**Band gap, density and mean nearest-neighbour distance across crystals of space group Imm2 that contain phosphorus**

The table lists the band gap, density and mean nearest-neighbour distance of 10 crystals of space group Imm2 that contain phosphorus, calculated with PBEsol in VASP 6.6.1. No calculation enters the mean atomic mass, which follows from the formula.

| crystal | band gap (eV) | mean atomic mass (u) | density (g/cm³) | mean nearest-neighbour distance (Å) |
|---|---|---|---|---|
| HfMoP2 | 0.000 | 84.10 | 8.912 | 2.48 |
| GaIn2SbP2 | 0.287 | 80.51 | 5.096 | 2.47 |
| AlSb2P3 | 0.000 | 60.57 | 5.079 | 2.58 |
| Ga3SbP2 | 0.643 | 65.48 | 4.813 | 2.40 |
| Al2Ga3Sb3P2 | 0.292 | 69.04 | 4.567 | 2.46 |
| B3SbP2 | 0.461 | 36.02 | 4.470 | 1.99 |
| Al4GaAs3P2 | 1.299 | 46.44 | 3.530 | 2.41 |
| InB2PN2 | 0.000 | 32.57 | 3.288 | 1.65 |
| Al3SbP2 | 0.582 | 44.11 | 3.179 | 2.41 |
| Mg4Cr4P4BrCl3 | 0.000 | 38.46 | 2.809 | 2.41 |

Crystals with a higher mean atomic mass mostly have a higher density. One exception: Al2Ga3Sb3P2 has a higher mean atomic mass than AlSb2P3 (69.04 u against 60.57 u), while its density is lower (4.567 g/cm³ against 5.079 g/cm³).

Al2Ga3Sb3P2 has heavier atoms than AlSb2P3 but is still less dense. The cause is the larger room each atom of Al2Ga3Sb3P2 takes up, 25.10 Å³ compared with 19.80 Å³. Al3SbP2 and B3SbP2 also deviate. The mean atomic mass of Al3SbP2 is higher (44.11 u against 36.02 u), but its density, 3.179 g/cm³, is lower than the 4.470 g/cm³ of B3SbP2. Al3SbP2 is less dense than B3SbP2 although its atoms are heavier, because they take up more room: 23.04 Å³ per atom against 13.38 Å³. Density is mean atomic mass divided by volume per atom, so this accounts for the difference. Moving one element down its group gives B3SbP2 4.470 g/cm³, Al3SbP2 3.179 g/cm³, Ga3SbP2 4.813 g/cm³. The density changes direction along the way. The highest density belongs to HfMoP2, the lowest to Mg4Cr4P4BrCl3.